## Elastic constant C13, Young's modulus and elastic constant C33 for a set of crystals of three elements

Using VASP and HSE06+D3, we calculated the elastic constant C13, Young's modulus and elastic constant C33 of 8 crystals of three elements, and the table that follows lists them for each crystal.

```
crystal	C13 (GPa)	Young's modulus (GPa)	C33 (GPa)
SeCO (R3m)	0.64	6.5	21.4
TeCO (R3m)	0.73	6.5	22.4
CSO (R3m)	0.84	6.6	21.8
Zr2Se3S (P-3m1)	4.14	47.0	23.2
ScSiSe3 (P-31m)	4.83	37.4	20.2
ScSiTe3 (P-31m)	5.54	33.4	18.0
Ga2TeSe (P3m1)	6.61	37.1	20.9
ZrMo2O8 (P-3m1)	20.86	47.8	17.9
```

Crystals with a higher elastic constant C13 tend to have a higher Young's modulus as well. Not every pair follows the trend. Compare ScSiTe3 and Zr2Se3S: the elastic constant C13 is 5.54 GPa for ScSiTe3 and 4.14 GPa for Zr2Se3S, while the Young's modulus is 33.4 GPa and 47.0 GPa, so here the Young's modulus is lower for the crystal whose elastic constant C13 is higher.